# Point defects in crystals that contain zinc: outward shift of the neighbours and maximum shift of a host atom

Here you will find 19 point defects in crystals that contain zinc, each with its outward shift of the neighbours and maximum shift of a host atom as calculated in UPET at the PET-OMat-S level.

```
crystal      crystal structure                                                                         defect  mean outward shift of neighbours (Å)  max. shift of a host atom (Å)
Mg2ZnCdO4                 P3m1                                            Mg-on-Cd antisite, cell of 32 atoms                                -0.186                            0.2
Na2TaZnO4                P-6m2                                                   Ta vacancy, cell of 31 atoms                                 0.702                            1.4
Mg2Zn3TeSe4                R3m                              Te-on-Se antisite (site 4 of 4), cell of 40 atoms                                 0.141                            0.1
Sc2ZnGeO6                   R3                                     Sc vacancy (site 2 of 2), cell of 39 atoms                                 0.126                            1.5
Ba2ZnWO6                 Fm-3m                                                   Ba vacancy, cell of 39 atoms                                 0.058                            0.1
Zn3Cd2Te4Se                R3m                    Zn-on-Cd antisite (next to 3 Se and 1 Te), cell of 30 atoms                                -0.148                            0.2
BaZn2P2                 I4/mmm                                                    P vacancy, cell of 24 atoms                                -0.156                            0.2
InGaZnO4                   R3m                                            Ga-on-In antisite, cell of 28 atoms                                -0.120                            0.1
MgZn5Se6                  Pmm2                                     Zn vacancy (site 2 of 3), cell of 23 atoms                                -0.075                            0.2
Zn3Ni2Si                 Fd-3m                                                   Zn vacancy, cell of 23 atoms                                -0.038                            0.1
Zn4TeSe3                 P-43m                                            Se-on-Te antisite, cell of 32 atoms                                -0.127                            0.1
ZnAl6SnN8                   Pm                                      N vacancy (site 3 of 6), cell of 31 atoms                                -0.022                            0.3
ZnHg3Se2S2                Pmm2                                                   Se vacancy, cell of 31 atoms                                -0.112                            0.8
Zn7TeSe2S4                 R3m                                     Zn vacancy (site 4 of 7), cell of 41 atoms                                -0.259                            0.3
ZnCO3                     R-3c                                             Zn-on-C antisite, cell of 40 atoms                                 0.482                            0.5
MgZnTe2                    R3m                                     Zn vacancy (site 1 of 2), cell of 31 atoms                                -0.073                            0.3
ZnAl2Se4                   I-4                              Zn-on-Al antisite (site 2 of 2), cell of 35 atoms                                 0.054                            0.1
NaZnAs                  P4/nmm  Na-on-As antisite, +2.25% biaxial strain in the (001) plane, cell of 24 atoms                                -0.137                            0.5
Zn2CdTe2S                   Cm                           Te vacancy (next to 1 Cd and 3 Zn), cell of 35 atoms                                -0.152                            1.5
```

Looking at the outward shift of the neighbours, the Zn vacancy in Zn7TeSe2S4 is at the low end of the table with -0.259 Å and the Ta vacancy in Na2TaZnO4 at the high end with 0.702 Å. Sorting the crystals by maximum shift of a host atom does not bring any clear order into the outward shift of the neighbours. Splitting the table helps here: 6 crystals contain oxygen, with a mean outward shift of the neighbours of 0.177 Å, against -0.085 Å for the others.